Computed values of mean nearest-neighbour distance, density and lattice parameter c for crystals of space group Pmc2_1 that contain silicon

The following table contains mean nearest-neighbour distance, density and lattice parameter c for 7 crystals of space group Pmc2_1 that contain silicon. The values were calculated with the unnamed plane-wave code at the r2SCAN+rVV10 level.

| crystal | mean nearest-neighbour distance (Å) | density (g/cm³) | c (Å) |
|---|---|---|---|
| PtIrSi2 | 2.399 | 12.7 | 5.4479 |
| Pt2MoSi3 | 2.431 | 10.8 | 5.4817 |
| PdPtSi2 | 2.422 | 10.0 | 5.5710 |
| CoPtSi2 | 2.283 | 9.8 | 5.2603 |
| NiPtSi2 | 2.312 | 9.6 | 5.3742 |
| Th2SiGe | 2.920 | 9.4 | 7.9029 |
| Ni2SiGe | 2.286 | 7.2 | 5.1738 |

Where the lattice parameter c is larger, the mean nearest-neighbour distance is, as a rule, larger too. An exception is formed by PdPtSi2 and Pt2MoSi3: the lattice parameter c of PdPtSi2 (5.5710 Å) is larger than that of Pt2MoSi3 (5.4817 Å), yet its mean nearest-neighbour distance (2.422 Å) is smaller than that of Pt2MoSi3 (2.431 Å). Of all entries, the lattice parameter c is largest for Th2SiGe (7.9029 Å) and smallest for Ni2SiGe (5.1738 Å).